## Crystals of space group R-3m: volume per atom, Fermi velocity and density

For 8 crystals of space group R-3m we calculated the volume per atom, Fermi velocity and density with PW91, using VASP, and the results are collected in the following table. The column with the mean atomic mass needs no calculation, since the formula fixes it.

| crystal | volume per atom (Å³) | mean Fermi velocity (×10⁵ m/s) | density (g/cm³) | mean atomic mass (u) |
|---|---|---|---|---|
| IrMo | 15.17 | 6.1 | 15.77 | 144.09 |
| HfWC2 | 11.37 | 6.0 | 14.10 | 96.59 |
| ZrWN2 | 11.13 | 6.0 | 11.30 | 75.77 |
| LaPt2Si | 20.67 | 6.0 | 11.19 | 139.29 |
| TaNbC2 | 11.39 | 7.1 | 10.86 | 74.47 |
| AgMo | 16.59 | 5.8 | 10.20 | 101.91 |
| FePd | 13.93 | 3.7 | 9.67 | 81.13 |
| LaPd2Si | 20.44 | 5.5 | 7.72 | 94.96 |

The highest Fermi velocity belongs to TaNbC2 (7.1 ×10⁵ m/s). The lowest Fermi velocity belongs to FePd (3.7 ×10⁵ m/s). Crystals with a higher density mostly have a higher Fermi velocity as well. Not every pair fits. HfWC2 has a density of 14.10 g/cm³ and TaNbC2 one of 10.86 g/cm³, so the density of HfWC2 is higher, but the Fermi velocity of HfWC2 is lower: 6.0 ×10⁵ m/s, compared with 7.1 ×10⁵ m/s for TaNbC2.